## Minimum direct gap and ionisation energy of sheets that contain chlorine

The table below has 8 sheets that contain chlorine in it. The columns are minimum direct gap and ionisation energy. None of it is measured. It all comes from r2SCAN+rVV10 runs in VASP 6.6.1. The structures weren't relaxed with the same method. That was done beforehand with PBE+D3(BJ).

```
crystal,form,minimum direct gap (eV),ionisation energy (eV)
CuCl,4 layers,2.5,6.0
InClO,2 layers,3.3,8.0
LiGaCl4,2 layers,3.8,8.1
ScCl3,4 layers,4.3,8.4
CdCl2,single layer,4.6,8.4
AlCl3,5 layers,5.9,8.1
Mg2BrCl3,2 layers,6.3,8.2
MgCl2,4 layers,6.5,8.4
```

- Now compare the minimum direct gap with the ionisation energy. A larger minimum direct gap mostly comes with a higher ionisation energy.
- But look at AlCl3 and ScCl3. AlCl3 has the larger minimum direct gap, 5.9 eV against 4.3 eV. Yet its ionisation energy is lower: 8.1 eV against 8.4 eV.
- For the minimum direct gap, the two ends are MgCl2 at 6.5 eV and CuCl at 2.5 eV.